For this table we calculated the mean nearest-neighbour distance, density of states near the Fermi level and Fermi velocity of 10 crystals with the fluorite structure, using PBE as implemented in VASP. Keep in mind that the mean atomic mass comes from the chemical formula, not from the calculations.

```
crystal  mean nearest-neighbour distance (Å)  mean atomic mass (u)  DOS within 0.2 eV of the Fermi level (states/eV per atom)  mean Fermi velocity (×10⁵ m/s)
ScH2                                   2.069                    16                                                      0.243                           5.472
IrO2                                   2.148                    75                                                      0.459                           4.708
VF2                                    2.243                    30                                                      0.713                           1.768
CrSi2                                  2.456                    36                                                      0.668                           4.787
CoMo2                                  2.483                    84                                                      1.397                           3.172
CoW2                                   2.495                   142                                                      1.494                           3.527
CuMo2                                  2.515                    85                                                      0.904                           4.588
MoSi2                                  2.536                    51                                                      0.768                           4.443
RhMo2                                  2.591                    98                                                      1.188                           3.556
IrMo2                                  2.609                   128                                                      1.018                           3.647
```

The mean nearest-neighbour distance spans from 2.069 Å for ScH2 up to 2.609 Å for IrMo2. On the whole, mean nearest-neighbour distance and mean atomic mass rise together here: a larger mean nearest-neighbour distance usually comes with a higher mean atomic mass. One exception is CrSi2. Its mean nearest-neighbour distance is larger than that of IrO2 (2.456 Å against 2.148 Å), yet its mean atomic mass is lower (36 u against 75 u). MoSi2 and CoMo2 also go against the tendency: MoSi2 has the larger mean nearest-neighbour distance of the two (2.536 Å against 2.483 Å), yet its mean atomic mass is lower (51 u against 84 u). CoW2 and CuMo2 have nearly the same mean nearest-neighbour distance (2.495 Å and 2.515 Å), but their mean atomic masses clearly differ: 142 u against 85 u.